# Calculated ionisation energy and band gap of sheets that contain lead

The table lists the ionisation energy and band gap of 6 sheets that contain lead, calculated with LDA in GPAW. All structures used here had previously been relaxed with PBE+D3(BJ).

```json
[
  {"crystal": "PbI2", "form": "2 layers", "ionisation energy (eV)": 6.20, "band gap (eV)": 2.318},
  {"crystal": "CdPbI4", "form": "2 layers", "ionisation energy (eV)": 6.12, "band gap (eV)": 2.178},
  {"crystal": "SnPb3I8", "form": "2 layers", "ionisation energy (eV)": 6.20, "band gap (eV)": 2.013},
  {"crystal": "PbO", "form": "4 layers", "ionisation energy (eV)": 4.93, "band gap (eV)": 1.759},
  {"crystal": "MnPbI2Cl2", "form": "2 layers", "ionisation energy (eV)": 6.02, "band gap (eV)": 1.491},
  {"crystal": "CdPb3O4", "form": "2 layers", "ionisation energy (eV)": 4.25, "band gap (eV)": 1.294}
]
```

The band gap ranges from 1.294 eV for CdPb3O4 to 2.318 eV for PbI2. Crystals with a larger band gap tend to have a higher ionisation energy as well. One counterexample is CdPbI4, whose band gap of 2.178 eV is larger than that of SnPb3I8 (2.013 eV), although its ionisation energy, 6.12 eV, is lower than the 6.20 eV of SnPb3I8.